All values in the table are calculated results: the band gap and minimum optical phonon frequency of 8 crystals that contain germanium, obtained with LDA in VASP.

```
crystal,structure,band gap (eV),min. optical phonon at Γ (cm⁻¹)
LiAlGe,half-Heusler,0.00,299.20
CoGe,P2_13,0.00,145.48
CuGeAs,half-Heusler,0.00,112.16
TiGe,P6_3/mmc,0.00,108.26
Si5Ge3,Amm2,0.36,77.10
Si3Ge,P2/m,0.35,76.86
SiGe,Ama2,0.34,65.43
SiGe,P6_3mc,0.41,61.23
```

The 4 crystals that contain silicon have a mean band gap of 0.36 eV, compared with 0.00 eV for the others. Crystals with a larger band gap mostly have a lower minimum optical phonon frequency. This does not hold for Si5Ge3 and SiGe (Ama2), though: the band gap of Si5Ge3 is larger (0.36 eV compared with 0.34 eV), yet its minimum optical phonon frequency is higher than that of SiGe (Ama2) (77.10 cm⁻¹ compared with 65.43 cm⁻¹).